**Volumes per atom of crystals that contain nitrogen**

This entry gives volumes per atom for 14 crystals that contain nitrogen. The values come from SevenNet-l3i5 calculations in SevenNet 0.13.0. The mean atomic mass is not a calculated result. It follows from the formula.

<table>
<tr><th>crystal</th><th>structure</th><th>mean atomic mass (u)</th><th>volume per atom (Å³)</th></tr>
<tr><td>Ti4CrN5</td><td>I4/m</td><td>31.35</td><td>9.48</td></tr>
<tr><td>Zr2HfN3</td><td>Immm</td><td>67.16</td><td>12.05</td></tr>
<tr><td>ZrHfNb2VN5</td><td>Imm2</td><td>57.65</td><td>10.99</td></tr>
<tr><td>Ca3SiN</td><td>Pm-3m</td><td>32.47</td><td>22.35</td></tr>
<tr><td>Sc4AlGaN6</td><td>C2/m</td><td>30.05</td><td>10.71</td></tr>
<tr><td>AlCu2IN2</td><td>I-4m2</td><td>51.50</td><td>13.77</td></tr>
<tr><td>Ca3GeN</td><td>Pm-3m</td><td>41.37</td><td>22.47</td></tr>
<tr><td>Al2In4As3N3</td><td>Cm</td><td>65.00</td><td>19.81</td></tr>
<tr><td>Al5GaN6</td><td>P3m1</td><td>24.06</td><td>10.81</td></tr>
<tr><td>ZrMo3CN3</td><td>P3m1</td><td>54.14</td><td>10.80</td></tr>
<tr><td>ZrTi2WN4</td><td>P-3m1</td><td>53.35</td><td>10.85</td></tr>
<tr><td>ScHfN2</td><td>P4/nmm</td><td>62.87</td><td>11.56</td></tr>
<tr><td>Hf3V2N5</td><td>Immm</td><td>70.74</td><td>10.74</td></tr>
<tr><td>AlGaIn3N5</td><td>Cm</td><td>51.12</td><td>14.00</td></tr>
</table>

The volume per atom of Ca3GeN is 22.47 Å³, the largest here. The volume per atom of Ti4CrN5 is 9.48 Å³, the smallest here. In this table, volume per atom and mean atomic mass show no clear relation.